### Surface energy and mean nearest-neighbour distance across films with (010) faces

We now look at 10 films with (010) faces. Their surface energy and mean nearest-neighbour distance, as given below, come from SevenNet-l3i5+D3(BJ) calculations carried out in SevenNet.

| crystal | crystal structure | film | surface energy (J/m²) | mean nearest-neighbour distance (Å) |
|---|---|---|---|---|
| SiGeN2O(010) | Cm | 9.0 Å | 2.16 | 1.6953 |
| ZnGeN2(010) | Pna2_1 | 6.4 Å | 2.07 | 1.8532 |
| AlAgO2(010) | Pna2_1 | 6.9 Å | 1.61 | 1.8703 |
| MgZn3O4(010) | Cm | 4.9 Å | 1.33 | 1.9209 |
| ZrHfO4(010) | Pc | 15.1 Å | 2.03 | 2.0768 |
| Al2GaP3(010) | Cc | 5.8 Å | 1.14 | 2.3358 |
| Zn2SeS(010) | Pmc2_1 | 13.4 Å | 0.56 | 2.3497 |
| AlIn2AsP2(010) | Cm | 6.2 Å | 0.86 | 2.4384 |
| Ga3InAs4(010) | Cm | 10.2 Å | 0.69 | 2.4697 |
| GaInSbAs(010) | Pmm2 | 11.0 Å | 0.61 | 2.6130 |

Crystals with a larger mean nearest-neighbour distance mostly have a lower surface energy, although this is a tendency rather than a strict rule. Not every pair follows this. Although Ga3InAs4(010) has a larger mean nearest-neighbour distance than Zn2SeS(010) (2.4697 Å against 2.3497 Å), its surface energy is higher (0.69 J/m² against 0.56 J/m²). GaInSbAs(010) has the largest mean nearest-neighbour distance of the table, 2.6130 Å. At the other end is SiGeN2O(010), with 1.6953 Å.